The mean nearest-neighbour distance, formation energy and density of 19 crystals that contain antimony follow. They were calculated with CP2K 2026.2, using PBE. The mean atomic mass is not a calculated result. It follows from the formula.

\begin{tabular}{lrrrrr}
\hline
crystal & structure & mean atomic mass (u) & mean nearest-neighbour distance (Å) & formation energy (eV/atom) & density (g/cm³) \\
\hline
Ga3Sb2P & I4/mmm & 80.61 & 2.6236 & 0.058 & 5.90 \\
GeSb2P2I2 & R3m & 90.27 & 2.8524 & 0.074 & 5.35 \\
AlGa2In2SbAs4 & Cm & 81.75 & 2.5491 & -0.290 & 4.95 \\
Ga3SbAs2 & I-4m2 & 80.13 & 2.5485 & -0.260 & 5.10 \\
Ga5BiSb4 & R3m & 104.46 & 2.7069 & -0.132 & 5.60 \\
Lu2Ga2SbAsP2 & Pmm2 & 93.50 & 2.5521 & -0.484 & 5.51 \\
Pb2SbI & P4/mmm & 165.76 & 3.2830 & -0.200 & 7.47 \\
Ge2BiSbTe5 & Cm & 123.78 & 2.8770 & -0.085 & 6.11 \\
Re3Sb2S3 & P-62m & 112.29 & 2.5222 & 0.467 & 10.00 \\
Al2Ga2Sb3P & R3m & 73.71 & 2.5764 & -0.204 & 4.38 \\
AlBiSb2 & P-4m2 & 119.87 & 2.8102 & 0.096 & 5.37 \\
In3Sb2P & I4/mmm & 103.16 & 2.8539 & 0.048 & 6.37 \\
NbSbTe8 & P4/m & 123.55 & 2.9549 & -0.087 & 6.08 \\
CaReBiSb & I4/mmm & 139.26 & 2.9804 & 0.129 & 9.16 \\
Ga2B2Sb3P & R3m & 69.67 & 2.2858 & 0.147 & 5.27 \\
PtSb4 & Ccce & 136.42 & 2.8456 & -0.017 & 8.57 \\
B6Sb3AsP2 & P31m & 47.25 & 2.0684 & 0.201 & 5.07 \\
AlGa2InSb2As2 & Cm & 84.33 & 2.5743 & -0.237 & 4.90 \\
Al3Sb2P & Cm & 59.24 & 2.5191 & -0.297 & 3.67 \\
\hline
\end{tabular}

As a rule, the mean nearest-neighbour distance is larger where the mean atomic mass is higher. The rule is not strict. An exception: Re3Sb2S3 has a higher mean atomic mass than Ga3Sb2P (112.29 u against 80.61 u). Its mean nearest-neighbour distance is smaller all the same (2.5222 Å against 2.6236 Å). The mean nearest-neighbour distance ranges from 2.0684 Å for B6Sb3AsP2 to 3.2830 Å for Pb2SbI.